### Calculated band gap and electron affinity of films that contain aluminium

Listed: 8 films that contain aluminium, with their band gap and electron affinity from PBEsol+D3(BJ) calculations in GPAW 26.7.0. Structural relaxation was done separately, with PBE.

\begin{tabular}{lrrrr}
\hline
crystal & crystal structure & film & band gap (eV) & electron affinity (eV) \\
\hline
Al2SbAs(11-20) & R3m & 8.5 Å & 0.9 & 4.219 \\
AlN(10-10) & wurtzite & 5.4 Å & 2.6 & 3.143 \\
Al4GaP5(100) & I-4 & 8.7 Å & 0.7 & 4.917 \\
Al2InAs3(010) & Imm2 & 12.4 Å & 0.8 & 4.317 \\
AlP(11-20) & wurtzite & 15.5 Å & 1.8 & 3.888 \\
GaAlN2(11-20) & P3m1 & 7.9 Å & 2.1 & 3.693 \\
Al2Ga3As3P2(100) & Imm2 & 4.0 Å & 1.9 & 3.726 \\
AlH3(11-20) & R-3c & 4.5 Å & 2.8 & 3.441 \\
\hline
\end{tabular}

The largest electron affinity belongs to Al4GaP5(100), at 4.917 eV. The smallest belongs to AlN(10-10), at 3.143 eV. Band gap and electron affinity mostly run opposite: a larger band gap usually means a smaller electron affinity. An exception: the band gap of AlH3(11-20) is larger than that of AlN(10-10) (2.8 eV against 2.6 eV), but its electron affinity is larger (3.441 eV against 3.143 eV).